### Calculated mean nearest-neighbour distance, minimum optical phonon frequency and maximum zone-centre phonon frequency without LO shift of crystals that contain iridium

In this example we computed the mean nearest-neighbour distance, minimum optical phonon frequency and maximum zone-centre phonon frequency without LO shift of 7 crystals that contain iridium. Every calculation used PBEsol and was run in CP2K.

| crystal | mean nearest-neighbour distance (Å) | min. optical phonon at Γ (cm⁻¹) | max. phonon at Γ, no LO shift (cm⁻¹) |
|---|---|---|---|
| Al2Ir (antifluorite) | 2.54 | 246.05 | 330.0 |
| Hg2Ir (P4/mmm) | 2.75 | 69.33 | 189.2 |
| HfNbIr2O8 (C2/m) | 2.00 | -25.77 | 756.9 |
| NiIrSi4 (P4/mmm) | 2.37 | 125.19 | 429.3 |
| IrMo (Pmma) | 2.71 | 113.96 | 229.0 |
| IrSb3 (Im-3) | 2.65 | 80.92 | 212.2 |
| Sr2TiIrO6 (I4/m) | 2.10 | 30.95 | 811.6 |

The largest mean nearest-neighbour distance in the table belonged to Hg2Ir, with 2.75 Å, and the smallest to HfNbIr2O8, with 2.00 Å. As a rule, a higher maximum zone-centre phonon frequency without LO shift went along with a smaller mean nearest-neighbour distance in this table. The rule was a tendency, and it had exceptions. Not all crystals followed this. Compared with IrSb3, IrMo had a higher maximum zone-centre phonon frequency without LO shift, 229.0 cm⁻¹ against 212.2 cm⁻¹, and still a larger mean nearest-neighbour distance, 2.71 Å against 2.65 Å. Some frequencies in the table came out negative. By convention, these represented imaginary frequencies, which meant the structure could not remain stable as it was.